This table covers 10 crystals that contain tellurium and gives minimum direct gap and volume per atom for each. The values come from PBEsol calculations run in Quantum ESPRESSO.

```
crystal            minimum direct gap (eV)  volume per atom (Å³)
Mg2CdHgTe4 (Cm)                      0.933                  33.9
MgCd4Te3Se2 (R3m)                    0.222                  31.6
MgZn3Te4 (P-43m)                     1.337                  29.3
MgZnTeSe (Pmm2)                      1.199                  27.2
Zn3BeTe4 (P3m1)                      1.559                  26.5
MgTe (NiAs type)                     1.951                  25.8
Be3CdTe4 (P-43m)                     1.740                  24.9
BaAuTeF (P4/nmm)                     0.643                  23.5
Na3TeF (Pm-3m)                       2.423                  20.4
Be2TeSe (I-42d)                      2.018                  19.3
```

Sort the rows by volume per atom, and the minimum direct gap mostly falls. MgZn3Te4 breaks the tendency. With 29.3 Å³, its volume per atom is larger than the 23.5 Å³ of BaAuTeF. Its minimum direct gap of 1.337 eV is larger than the 0.643 eV of BaAuTeF. The largest minimum direct gap belongs to Na3TeF (2.423 eV), and the smallest minimum direct gap to MgCd4Te3Se2 (0.222 eV). The crystals that contain cadmium, 3 of them, have a mean minimum direct gap of 0.965 eV. For those that do not, it is 1.590 eV.